### Effective electron mass and band gap of crystals that contain titanium

The values in the following table, the effective electron mass and band gap of 10 crystals that contain titanium, were obtained from PBE+U calculations in SIESTA. The calculations use crystal structures that had already been relaxed with another method, PBE. Only the mean atomic mass is not a calculated result. It is obtained from the formula. Calculations like these cannot confirm that every one of these crystals is obtainable, and a number of them exist only on paper.

```
crystal     structure  electron mass (mₑ)  mean atomic mass (u)  band gap (eV)
HfTi2Pb3O9       P4mm                1.02                  69.3          2.248
ZrTiPb2O6        Amm2                0.33                  64.9          2.277
HfTiPb2O6        Pmm2                0.32                  73.7          2.397
KLaTi2O6         Amm2                1.06                  37.0          2.512
SrTi2PbO6        Imm2                0.87                  48.7          2.628
TiO2         P4_2/nmc                0.87                  26.6          2.825
Zr2TiSiO8         I-4                2.83                  32.2          3.400
TiO2           C222_1                1.17                  26.6          3.651
MgTiO3           C2/m                1.51                  24.0          3.776
Ti2GeO6            C2                1.65                  29.4          3.991
```

At 2.83 mₑ, the effective electron mass of Zr2TiSiO8 is the largest in the table. At the other end stands HfTiPb2O6, whose effective electron mass of 0.32 mₑ is the smallest. Crystals with a larger effective electron mass tend to have a larger band gap as well.

Not every pair fits, however. Compared with HfTiPb2O6, HfTi2Pb3O9 has the larger effective electron mass, 1.02 mₑ against 0.32 mₑ, and still its band gap of 2.248 eV is smaller than the 2.397 eV of HfTiPb2O6. The same departure appears when KLaTi2O6 is set against TiO2 (P4_2/nmc), since KLaTi2O6 has the larger effective electron mass of the two (1.06 mₑ versus 0.87 mₑ) while its band gap is smaller, at 2.512 eV as opposed to 2.825 eV. If we separate the 4 crystals that contain lead from the rest, their mean effective electron mass is 0.64 mₑ, compared with 1.51 mₑ for the rest.